Density, minimum optical phonon frequency and basal-plane lattice thermal conductivity at 300 K across crystals of space group I-4

The table below has 6 crystals of space group I-4 in it. The columns are density, minimum optical phonon frequency and basal-plane lattice thermal conductivity at 300 K. None of it is measured. It all comes from PBEsol runs in the unnamed plane-wave code.

```
crystal     density (g/cm³)  min. optical phonon at Γ (cm⁻¹)  basal-plane lattice thermal conductivity at 300 K (W/(m K))
Hg2GeSnAs4             6.96                               22                                                         1.45
GaCuHg2Te4             7.15                               28                                                         2.04
In2CuAgTe4             6.06                               39                                                         4.13
Al2CuAgTe4             5.40                               43                                                         5.00
ZnCu2PbS4              5.43                               71                                                         7.21
ZnCu2GeTe4             6.06                               53                                                        10.71
```

Put the density next to the minimum optical phonon frequency. Mostly, when one goes up, the other goes down. Here's an exception. The density of GaCuHg2Te4, 7.15 g/cm³, is higher than the 6.96 g/cm³ of Hg2GeSnAs4. Even so, the minimum optical phonon frequency of GaCuHg2Te4 is higher: 28 cm⁻¹, where Hg2GeSnAs4 has 22 cm⁻¹. Which crystal has the highest density? That's GaCuHg2Te4, at 7.15 g/cm³. The lowest belongs to Al2CuAgTe4, at 5.40 g/cm³. Compare Al2CuAgTe4 and ZnCu2PbS4. The density is almost the same, 5.40 g/cm³ and 5.43 g/cm³. The minimum optical phonon frequency isn't: 43 cm⁻¹ against 71 cm⁻¹.